## Crystals of space group P-3m1 that contain carbon compared by elastic constant C44, formation energy and Young's modulus

The table below gathers 7 crystals of space group P-3m1 that contain carbon and gives their elastic constant C44, formation energy and Young's modulus, all calculated with PET-OMAD-S in UPET.

| crystal | C44 (GPa) | formation energy (eV/atom) | Young's modulus (GPa) |
|---|---|---|---|
| NbSnC2 | 69.5 | 0.4713 | 160 |
| Cs2PtC2 | 3.3 | −0.0486 | 39 |
| Ti2Nb4C3 | 39.2 | −0.6059 | 172 |
| TiTa5C6 | 207.2 | −0.7538 | 407 |
| ZrTa5C6 | 210.4 | −0.7569 | 410 |
| HfTa5C6 | 214.1 | −0.7646 | 416 |
| ZrHf2C2N | 183.4 | −1.3698 | 398 |

- The Young's modulus spans a range from 39 GPa for Cs2PtC2 up to 416 GPa for HfTa5C6.
- In most cases, the crystals with the higher Young's modulus are also the ones with the higher elastic constant C44.
- The comparison between Ti2Nb4C3 and NbSnC2 breaks the pattern. The Young's modulus is 172 GPa for Ti2Nb4C3 and 160 GPa for NbSnC2, but the elastic constant C44 of Ti2Nb4C3, 39.2 GPa, is lower than the 69.5 GPa found for NbSnC2.
- Averaged over the 3 crystals that contain tantalum, the Young's modulus comes to 411 GPa. The remaining crystals average 192 GPa.
- Going down the group for one element while the rest stays fixed pushes the Young's modulus upwards without interruption: TiTa5C6 407 GPa, ZrTa5C6 410 GPa, HfTa5C6 416 GPa.